Below you will find 16 crystals of space group P4/mmm. Their volume per atom and density were calculated with MACE-MPA-0, and MACE 0.3.16 was the program used. The column with the mean atomic mass is worked out from the formula and is not an output of the calculations. Keep in mind that these calculations say nothing about whether every crystal here can actually be made. Some are known only on paper.

```
crystal    volume per atom (Å³)  mean atomic mass (u)  density (g/cm³)
HfTa                       20.2                   180            14.80
Fe6PtSi                    12.2                    70             9.52
Al2Ni9Ge                   11.3                    55             7.99
ZrMoC2                     11.6                    53             7.53
HfSn3O6                    13.9                    63             7.51
SnPb3Se4                   29.6                   132             7.41
HfTiSn2O6                  13.4                    56             6.96
GePbSe2                    26.8                   109             6.78
LuScS2                     18.8                    71             6.28
TeSe3                      25.6                    91             5.91
TaNbAl6                    15.4                    54             5.89
ScVZn2                     16.3                    57             5.78
Ge2TeS                     23.8                    76             5.32
SnPbB12                    10.4                    33             5.18
RbKNb2O6                   13.6                    41             4.97
Sc2MnAlC                   15.4                    37             3.96
```

One trend stands out: when the volume per atom is larger, the mean atomic mass is in most cases higher too. Looking closely, TaNbAl6 and Fe6PtSi do not fit the pattern. The volume per atom is 15.4 Å³ for TaNbAl6 and 12.2 Å³ for Fe6PtSi, while the mean atomic mass is 54 u for TaNbAl6 and 70 u for Fe6PtSi, so the mean atomic mass of TaNbAl6 is lower.